The table lists the density and lattice parameter b of 6 crystals of space group Cmmm that contain carbon, which we calculate with WC in SIESTA. The column for the mean atomic mass follows from each formula and needs no calculation.

| crystal | mean atomic mass (u) | density (g/cm³) | b (Å) |
|---|---|---|---|
| TiTa5C6 | 85 | 13.061 | 13.264 |
| ZrTa2WC4 | 86 | 12.699 | 8.946 |
| Ta5CrC6 | 86 | 13.262 | 13.201 |
| Ta5NbC6 | 89 | 13.435 | 13.337 |
| Ta5MoC6 | 89 | 13.630 | 13.312 |
| Ta5WC6 | 97 | 14.756 | 13.312 |

In most cases a larger lattice parameter b comes with a higher density. Ta5NbC6 departs from this tendency. Its lattice parameter b is larger than that of Ta5WC6 (13.337 Å against 13.312 Å), but its density is lower (13.435 g/cm³ against 14.756 g/cm³).